Density of states near the Fermi level and work function of films with (001) faces that contain germanium

The table below lists density of states near the Fermi level and work function for 10 films with (001) faces that contain germanium. These are calculated values, obtained with PBE using VASP. Before these calculations, the structures had been relaxed with a different method, PBEsol.

<table>
<tr><th>crystal</th><th>crystal structure</th><th>film</th><th>DOS within 0.2 eV of the Fermi level (states/eV per atom)</th><th>work function (eV)</th></tr>
<tr><td>TiGe2(001)</td><td>Fddd</td><td>10.9 Å</td><td>0.7</td><td>4.04</td></tr>
<tr><td>Ti3Nb2Ge10(001)</td><td>–</td><td>11 Å, Nb at the surface</td><td>0.8</td><td>4.15</td></tr>
<tr><td>WGe2(001)</td><td>I4/mmm</td><td>12.3 Å</td><td>0.7</td><td>4.47</td></tr>
<tr><td>Ni2SiGe(001)</td><td>P2_1/m</td><td>17.0 Å</td><td>0.3</td><td>4.43</td></tr>
<tr><td>TaSiGe(001)</td><td>C2</td><td>20.0 Å</td><td>0.5</td><td>4.37</td></tr>
<tr><td>ZrGe(001)</td><td>rock salt</td><td>21.6 Å</td><td>0.2</td><td>4.23</td></tr>
<tr><td>Ni3SiGe2(001)</td><td>–</td><td>9 Å, Si at the surface</td><td>0.5</td><td>4.36</td></tr>
<tr><td>TiRuGe(001)</td><td>P4/nmm</td><td>12.1 Å</td><td>0.5</td><td>3.84</td></tr>
<tr><td>TiTaRu2Ge2(001)</td><td>–</td><td>12 Å, Ta at the surface</td><td>0.6</td><td>3.63</td></tr>
<tr><td>ScGe(001)</td><td>Cmcm</td><td>11.2 Å</td><td>0.5</td><td>3.67</td></tr>
</table>

I could not see any consistent connection between the work functions and the densities of states near the Fermi level in this set. Among the crystals, 3 contain silicon. Their average work function is 4.39 eV, against 4.00 eV for the rest of the table. Looking at the work function, the range runs from 3.63 eV for TiTaRu2Ge2(001) up to 4.47 eV for WGe2(001).